We begin with a table of 8 crystals of three elements. It shows the estimated Vickers hardness, volume per atom and longitudinal speed of sound of each crystal, calculated in UPET with PET-OMAD-S.

| crystal | structure | estimated Vickers hardness (GPa) | volume per atom (Å³) | longitudinal speed of sound (km/s) |
|---|---|---|---|---|
| B4As3N | P-43m | 20.5 | 11.5 | 8.32 |
| Ga3InN4 | Cm | 12.2 | 12.4 | 6.55 |
| Al4Sb3As | P-43m | 4.6 | 27.5 | 4.79 |
| Ga6Sb5P | Cm | 4.2 | 26.9 | 4.05 |
| In3AsP2 | Cmc2_1 | 4.2 | 26.3 | 4.40 |
| AlGa3Sb4 | P-43m | 4.1 | 28.7 | 4.01 |
| In5Sb2As3 | I-4m2 | 3.2 | 30.7 | 3.66 |
| GaIn4Sb5 | I-4m2 | 3.0 | 33.4 | 3.47 |

Broadly speaking, the longitudinal speed of sound increases with the estimated Vickers hardness in this set, so that a higher estimated Vickers hardness generally means a higher longitudinal speed of sound. Of the crystals in the table, B4As3N has the highest longitudinal speed of sound, 8.32 km/s, and GaIn4Sb5 has the lowest, 3.47 km/s. It is useful to divide the table into two groups. For the 5 crystals that contain antimony, the mean longitudinal speed of sound is 4.00 km/s. For the other crystals it is 6.42 km/s.